We calculated the maximum zone-centre phonon frequency without LO shift, mean nearest-neighbour distance, density and lattice parameter c of 6 crystals of space group P4/mmm. The method was PBE+D3, and the program was VASP 6.6.1.

```
crystal  max. phonon at Γ, no LO shift (cm⁻¹)  mean nearest-neighbour distance (Å)  density (g/cm³)  c (Å)
NaBi                                   161.97                               3.3996            6.919  4.817
NaPb                                   164.04                               3.3800            6.928  4.830
K2BrCl                                 132.97                               3.2742            2.289  6.549
NaSb                                   182.23                               3.2443            4.780  4.778
LiBi                                   267.58                               3.1418            7.795  4.182
NaAs                                   226.11                               2.9484            4.173  4.482
```

As a rule, the maximum zone-centre phonon frequency without LO shift is lower where the lattice parameter c is larger. The rule does not always hold. Compare NaPb and NaBi: lattice parameter c 4.830 Å and 4.817 Å, maximum zone-centre phonon frequency without LO shift 164.04 cm⁻¹ and 161.97 cm⁻¹. Here the crystal with the larger lattice parameter c has the higher maximum zone-centre phonon frequency without LO shift, against the trend.